The values in the table are the mean nearest-neighbour distance, work function and density of states near the Fermi level of 13 films with (010) faces that contain molybdenum, each calculated with PBE in VASP.

| crystal | crystal structure | film | mean nearest-neighbour distance (Å) | work function (eV) | DOS within 0.2 eV of the Fermi level (states/eV per atom) |
|---|---|---|---|---|---|
| ReW2Mo(010) | – | 9 Å, Mo at the surface | 2.68 | 4.728 | 1.005 |
| NbW2Mo3(010) | Cmm2 | 6.8 Å | 2.71 | 4.703 | 0.908 |
| Mo2AsP(010) | Pmc2_1 | 6.4 Å | 2.39 | 3.437 | 0.694 |
| TiNb2Mo(010) | – | 9 Å, Ti at the surface | 2.76 | 4.462 | 1.428 |
| TaWMo2(010) | – | 9 Å, W at the surface | 2.72 | 4.591 | 0.758 |
| Nb2WMo2(010) | Fmm2 | 4.6 Å | 2.61 | 4.474 | 1.135 |
| W3Mo2(010) | Fmmm | 9.0 Å | 2.69 | 4.764 | 0.850 |
| AlMo3(010) | Immm | 8.8 Å | 2.64 | 4.715 | 0.883 |
| TiMo(010) | Cmmm | 11.7 Å | 2.68 | 4.566 | 1.230 |
| W3Mo(010) | Immm | 4.5 Å | 2.61 | 4.527 | 1.007 |
| WMo2(010) | Fmmm | 4.5 Å | 2.58 | 4.457 | 1.038 |
| MoAs(010) | Pnma | 10.1 Å | 2.50 | 4.347 | 0.731 |
| TiMo2(010) | Fmmm | 4.6 Å | 2.56 | 4.477 | 1.575 |

- The density of states near the Fermi level ranged from 0.694 states/eV per atom for Mo2AsP(010) to 1.575 states/eV per atom for TiMo2(010).
- There was no obvious pattern connecting the mean nearest-neighbour distance to the density of states near the Fermi level in this set.
- For the 3 crystals that contain titanium, the average density of states near the Fermi level was 1.411 states/eV per atom. The remaining crystals averaged 0.901 states/eV per atom.
- Although the mean nearest-neighbour distance of W3Mo2(010) (2.69 Å) was close to that of TiMo(010) (2.68 Å), their densities of states near the Fermi level differed markedly, at 0.850 states/eV per atom and 1.230 states/eV per atom.